# Results for crystals of space group P3m1 that contain sulfur: density and volume per atom

Calculations with PET-MAD-S 1.6 in UPET were carried out for 15 crystals of space group P3m1 that contain sulfur. The table gives the resulting density and volume per atom. The mean atomic mass is obtained from the composition and does not depend on the calculations.

```
crystal     mean atomic mass (u)  density (g/cm³)  volume per atom (Å³)
Zn2Be2SeS3                  40.5              3.8                  17.7
Ca2Zn2SeS3                  48.3              3.1                  26.0
GaCuS2                      49.3              4.3                  18.8
Zn6BeHgS8                   53.6              4.5                  19.7
Zn3SeS2                     56.5              4.6                  20.6
Zn6CdHgS8                   60.1              4.7                  21.0
ReWMoS9                     62.9              4.0                  26.3
ZnCdHgS3                    79.1              5.6                  23.6
Cd4HgS5                     81.1              5.3                  25.5
CuBiS2                      84.2              6.0                  23.5
Zn2Hg2SeS3                  88.4              6.2                  23.6
Zn3Hg5SeS7                  93.9              6.5                  23.9
Hg2SeS                     128.1              7.6                  28.0
Pb2TeS                     143.5              7.5                  31.8
Hg3Te2S                    148.2              7.6                  32.3
```

In general, the mean atomic mass is higher where the volume per atom is larger, with some exceptions. One departure from the trend concerns Ca2Zn2SeS3 and CuBiS2. With a volume per atom of 26.0 Å³, Ca2Zn2SeS3 lies above CuBiS2 at 23.5 Å³, but its mean atomic mass, 48.3 u, is lower than that of CuBiS2, 84.2 u. The tendency likewise fails for ReWMoS9 relative to Zn2Hg2SeS3. With values of 26.3 Å³ and 23.6 Å³, the volume per atom of ReWMoS9 is larger, whereas its mean atomic mass (62.9 u) is lower than that of Zn2Hg2SeS3 (88.4 u).